# Minimum optical phonon frequency, isotopically pure lattice thermal conductivity at 300 K and formation energy in a set of crystals that contain indium

For 9 crystals that contain indium, the minimum optical phonon frequency, isotopically pure lattice thermal conductivity at 300 K and formation energy were calculated with PBEsol, using the unnamed plane-wave code, and the results are collected in the following table. The mean atomic mass is included for reference. It is derived from the formula, not from the calculations.

```
crystal             min. optical phonon at Γ (cm⁻¹)  lattice thermal conductivity at 300 K, single isotopes (W/(m K))  formation energy (eV/atom)  mean atomic mass (u)
Al2In3Sb5 (I-4m2)                             33.84                                                                 9                      -0.076                100.72
AlGaInSb3 (Imm2)                              41.04                                                                13                      -0.086                 96.13
In4SbAsP2 (I-42m)                             51.20                                                                14                      -0.144                 89.74
AlIn2SbAs2 (Cm)                               44.64                                                                11                      -0.193                 88.04
In5As4P (Imm2)                                43.96                                                                21                      -0.195                 90.48
Al2In2SbP3 (Amm2)                             49.44                                                                17                      -0.253                 62.29
Al2In2AsP3 (Amm2)                             52.65                                                                24                      -0.358                 56.43
InCd2AgSe4 (I-42m)                            33.63                                                                 3                      -0.468                 95.42
Al2GaInN4 (P3m1)                              82.16                                                                86                      -0.804                 36.82
```

The formation energy ranges from -0.804 eV/atom for Al2GaInN4 to -0.076 eV/atom for Al2In3Sb5. As the mean atomic mass increases, the formation energy mostly increases too. Not every pair follows this pattern. For InCd2AgSe4 the mean atomic mass is 95.42 u and for AlIn2SbAs2 it is 88.04 u, so InCd2AgSe4 has the higher mean atomic mass, yet the formation energy of InCd2AgSe4, -0.468 eV/atom, is lower than the -0.193 eV/atom of AlIn2SbAs2. Of the crystals in the table, 5 contain antimony. Their mean formation energy is -0.150 eV/atom, and that of the others -0.456 eV/atom.

Calculations of this kind do not show whether all of these crystals can be made, and some of them exist only on paper.